A table of minimum direct gaps for crystals that contain oxygen

The table below lists the minimum direct gaps of 7 crystals that contain oxygen, calculated with TM in VASP 6.6.1. The structures themselves were relaxed with r2SCAN, not with the method used for the values. You can get the mean atomic mass from the formula alone, without any calculation of the crystal.

| crystal | structure | minimum direct gap (eV) | mean atomic mass (u) |
|---|---|---|---|
| TiO2 | Pbcn | 2.8 | 26.6 |
| TiO2 | P2_1/c | 2.5 | 26.6 |
| Ba2LaTaO6 | C2/m | 3.7 | 69.1 |
| HfO2 | P2_1/c | 4.1 | 70.2 |
| YNbO4 | C2/m | 4.0 | 41.0 |
| ZrO2 | P2_1/c | 3.7 | 41.1 |
| TiO2 | Pbca | 2.4 | 26.6 |

Start with the extremes: the minimum direct gap is largest for HfO2, at 4.1 eV, and smallest for TiO2 (Pbca), at 2.4 eV. As a rule, the larger the minimum direct gap, the higher the mean atomic mass, though not without exceptions. Not every pair follows this. For YNbO4 and Ba2LaTaO6 the minimum direct gap is 4.0 eV and 3.7 eV, and the mean atomic mass is 41.0 u and 69.1 u, so YNbO4 has the larger minimum direct gap but the lower mean atomic mass. A series in which one element moves down its group shows the minimum direct gap increasing at every step: TiO2 (P2_1/c) 2.5 eV, ZrO2 3.7 eV, HfO2 4.1 eV.